For 9 crystals that contain indium, the following table gives the mean nearest-neighbour distance and Young's modulus as calculated with PBE in VASP. The mean atomic mass is included for reference and follows from the formula alone.

```
crystal             mean nearest-neighbour distance (Å)  mean atomic mass (u)  Young's modulus (GPa)
InCuTe2 (P4/mmm)                                  2.942                   108                  66.38
ZnGaInTe4 (I-4)                                   2.707                   109                  40.23
AlIn3As4 (P-43m)                                  2.571                    84                  60.53
AlGaIn2As4 (P-42m)                                2.544                    78                  75.58
In4AsP2N (R3m)                                    2.450                    76                  68.78
Al2GaInAsP3 (Pmm2)                                2.416                    51                 103.70
Sc3In2N5 (C2/m)                                   2.257                    43                 276.59
Sc5InN6 (C2/m)                                    2.244                    35                 328.43
Sc4AlInN6 (Cmmm)                                  2.180                    34                 335.61
```

As a rule of thumb, the mean atomic mass tends to be lower where the Young's modulus is higher. There are exceptions. InCuTe2 goes against this: its Young's modulus is higher than that of AlIn3As4 (66.38 GPa against 60.53 GPa), yet its mean atomic mass is higher (108 u against 84 u). The Young's modulus ranges from 40.23 GPa for ZnGaInTe4 up to 335.61 GPa for Sc4AlInN6.